Crystals of space group C2/m: calculated density, mean nearest-neighbour distance and Fermi velocity

We calculated the density, mean nearest-neighbour distance and Fermi velocity of 6 crystals of space group C2/m with PBEsol in VASP. The results are collected in the table. The mean atomic mass is derived from the composition and does not depend on the calculations.

```
crystal  density (g/cm³)  mean nearest-neighbour distance (Å)  mean atomic mass (u)  mean Fermi velocity (×10⁵ m/s)
FePt3             18.576                                 2.68                   160                           3.465
GaPb               9.546                                 2.96                   138                          11.198
Cu2PtRh           13.557                                 2.61                   106                           3.793
InAs               7.193                                 2.98                    95                          10.622
Se                 6.000                                 2.67                    79                           5.999
ZnCuS2             4.966                                 2.31                    48                           5.849
```

The highest density belongs to FePt3 (18.576 g/cm³). The lowest belongs to ZnCuS2 (4.966 g/cm³). In general, the density is higher where the mean atomic mass is higher. GaPb does not follow this tendency: its mean atomic mass is higher than that of Cu2PtRh (138 u compared with 106 u), yet its density is lower (9.546 g/cm³ compared with 13.557 g/cm³). The lower density of GaPb comes from its volume per atom of 24.1 Å³, compared with 13.0 Å³ for Cu2PtRh. This outweighs its heavier atoms.